For 8 crystals that contain copper, densities were calculated with PBE using the unnamed plane-wave code. The results are tabulated below. The mean atomic mass is derived from the formula rather than computed.

```
crystal,structure,mean atomic mass (u),density (g/cm³)
Cu2Sb,P4/nmm,83.0,8.27
YCuO2,R-3m,46.1,4.90
Ni2Cu5,R-3m,62.2,8.92
Co2CuGe2,Pmma,65.3,8.37
CuSO4,F-43m,26.6,2.15
MgCu2SiO4,P-3m1,30.4,4.59
LiCuO,I4/mmm,28.8,4.10
Cu3HgC,Pm-3m,80.6,10.39
```

The density ranges from 2.15 g/cm³ for CuSO4 to 10.39 g/cm³ for Cu3HgC. Where the density is higher, the mean atomic mass is mostly higher as well.

One exception is Ni2Cu5 compared with Cu2Sb: its density is higher (8.92 g/cm³ against 8.27 g/cm³), but its mean atomic mass is lower (62.2 u against 83.0 u). Cu2Sb is less dense than Ni2Cu5 because its volume per atom, 16.7 Å³, exceeds that of Ni2Cu5, 11.6 Å³, by enough to offset its heavier atoms. Separating the 4 crystals that contain oxygen gives a mean density of 3.94 g/cm³ for them and 8.99 g/cm³ for the rest.